For 18 crystals that contain vanadium, the elastic constant C33, elastic constant C44 and density were calculated with PET-OMat-S in UPET, and the results are collected below.

<table>
<tr><th>crystal</th><th>structure</th><th>C33 (GPa)</th><th>C44 (GPa)</th><th>density (g/cm³)</th></tr>
<tr><td>Ba3Sr3V2N6</td><td>P-6</td><td>95</td><td>30</td><td>4.4</td></tr>
<tr><td>VAlC2</td><td>R-3m</td><td>446</td><td>145</td><td>4.6</td></tr>
<tr><td>Mg3V2As3</td><td>R32</td><td>103</td><td>33</td><td>4.7</td></tr>
<tr><td>YV3O6</td><td>R3</td><td>221</td><td>54</td><td>4.9</td></tr>
<tr><td>V2AlN</td><td>P6_3/mmc</td><td>308</td><td>120</td><td>5.0</td></tr>
<tr><td>TiVC</td><td>P3m1</td><td>335</td><td>36</td><td>5.1</td></tr>
<tr><td>V2CoNiSi2</td><td>R3m</td><td>311</td><td>90</td><td>5.7</td></tr>
<tr><td>TiVCrN3</td><td>P-3m1</td><td>361</td><td>159</td><td>5.9</td></tr>
<tr><td>VCrN2</td><td>P6_3/mmc</td><td>847</td><td>245</td><td>6.5</td></tr>
<tr><td>TaVSe8</td><td>P422</td><td>90</td><td>25</td><td>6.5</td></tr>
<tr><td>NbV4MoC6</td><td>P-6m2</td><td>743</td><td>109</td><td>6.5</td></tr>
<tr><td>TiVMnFe</td><td>P4mm</td><td>385</td><td>71</td><td>7.0</td></tr>
<tr><td>VFeGe</td><td>P-62m</td><td>212</td><td>110</td><td>7.5</td></tr>
<tr><td>VMoN2</td><td>P-6m2</td><td>753</td><td>172</td><td>7.7</td></tr>
<tr><td>Nb5VN6</td><td>P-6m2</td><td>609</td><td>136</td><td>7.8</td></tr>
<tr><td>HfV5N6</td><td>P-6m2</td><td>652</td><td>113</td><td>7.9</td></tr>
<tr><td>V2AgSb3</td><td>P-4m2</td><td>165</td><td>43</td><td>8.1</td></tr>
<tr><td>VCo2</td><td>CdI2 type</td><td>338</td><td>32</td><td>8.2</td></tr>
</table>

The elastic constant C44 and the elastic constant C33 largely go together: a higher elastic constant C44 usually comes with a higher elastic constant C33. Not every pair fits, however. Compared with TiVMnFe, V2AlN has the higher elastic constant C44, 120 GPa against 71 GPa, and still its elastic constant C33 of 308 GPa is lower than the 385 GPa of TiVMnFe. Another counterexample follows from comparing TiVCrN3 with NbV4MoC6. Although the elastic constant C44 of TiVCrN3 is higher (159 GPa against 109 GPa), the elastic constant C33 of TiVCrN3 is lower, with 361 GPa compared with 743 GPa for NbV4MoC6. Averaged over the 7 crystals that contain nitrogen, the elastic constant C33 comes to 518 GPa. For the remaining crystals the mean is 304 GPa.